### Calculated Young's moduli of crystals of space group Cm

The following table collects Young's moduli for 10 crystals of space group Cm. These are calculated values, obtained with SevenNet-0 using SevenNet. The mean atomic mass follows from the formula alone, so it is not among the calculated results.

| crystal | mean atomic mass (u) | Young's modulus (GPa) |
|---|---|---|
| KNaAg2Se2 | 72.63 | 16.9 |
| GePb4C3 | 117.18 | 29.7 |
| Cu2HgSiTe3S | 96.33 | 32.9 |
| AlGaIn2Sb4 | 101.67 | 35.6 |
| CdRh2Ge2Pb | 111.78 | 40.5 |
| Na3Y3Se5S | 63.55 | 51.1 |
| FeCoNi2Si8 | 38.07 | 52.3 |
| AlGa4P5 | 46.07 | 75.1 |
| Ga4AsP3 | 55.84 | 78.2 |
| ZrSiC2 | 35.83 | 141.3 |

Crystals with a higher mean atomic mass tend to have a lower Young's modulus. The tendency is not without exceptions. Compare CdRh2Ge2Pb with KNaAg2Se2: the mean atomic mass of CdRh2Ge2Pb, 111.78 u, is higher than the 72.63 u of KNaAg2Se2, and yet the Young's modulus of CdRh2Ge2Pb, 40.5 GPa, is higher than that of KNaAg2Se2, 16.9 GPa. The same kind of exception appears for Ga4AsP3 and FeCoNi2Si8. Although the mean atomic mass of Ga4AsP3 (55.84 u) is higher than that of FeCoNi2Si8 (38.07 u), the Young's modulus of Ga4AsP3 (78.2 GPa) is higher than that of FeCoNi2Si8 (52.3 GPa). Of all the crystals listed, ZrSiC2 has the highest Young's modulus, at 141.3 GPa. The lowest Young's modulus belongs to KNaAg2Se2, at 16.9 GPa.